Below are 18 films with (001) faces with their work function, density of states near the Fermi level and mean nearest-neighbour distance. All values were calculated with PBEsol in GPAW.

```
crystal,crystal structure,film,work function (eV),DOS within 0.2 eV of the Fermi level (states/eV per atom),mean nearest-neighbour distance (Å)
ZrTa2C3(001),I4/mmm,6.8 Å,3.6,0.253,2.19
MgAl2Cu(001),–,"7 Å, Al at the surface",3.9,0.473,2.48
Nb2MoSi6(001),C222,19.6 Å,4.0,0.504,2.55
NiW2(001),I4/mmm,8.3 Å,4.0,1.060,2.45
HfTiNi2(001),–,"8 Å, Ti at the surface",4.2,1.074,2.45
HfC(001),rock salt,16.1 Å,4.2,0.130,2.27
Mn2AgPdAs2(001),P-4m2,6.5 Å,4.2,0.264,2.72
ZrSi2(001),Cmcm,5.5 Å,4.3,0.482,2.53
Ta(001),Pm-3n,3.3 Å,4.4,1.890,2.54
Ag(001),–,"8 Å, Ag at the surface",4.4,0.291,2.84
VCrW(001),–,"13 Å, Cr at the surface",4.5,0.890,2.44
MoGe2(001),I4/mmm,4.1 Å,4.5,1.325,2.61
TaSiGe(001),C2,13.3 Å,4.5,0.538,2.57
AlAs(001),rock salt,15.8 Å,4.7,0.440,2.58
Co(001),fcc,15.7 Å,4.8,1.148,2.44
NiSeS(001),P2_1/c,8.6 Å,4.9,0.632,2.27
NiCu4Au2(001),–,"8 Å, Au at the surface",5.1,0.404,2.50
CoPtSiGe(001),P2_1,11.0 Å,5.2,0.432,2.36
```

The density of states near the Fermi level and the work function seem to vary quite independently of each other in these crystals. Of all the crystals here, Ta(001) has the highest density of states near the Fermi level (1.890 states/eV per atom) and HfC(001) the lowest (0.130 states/eV per atom).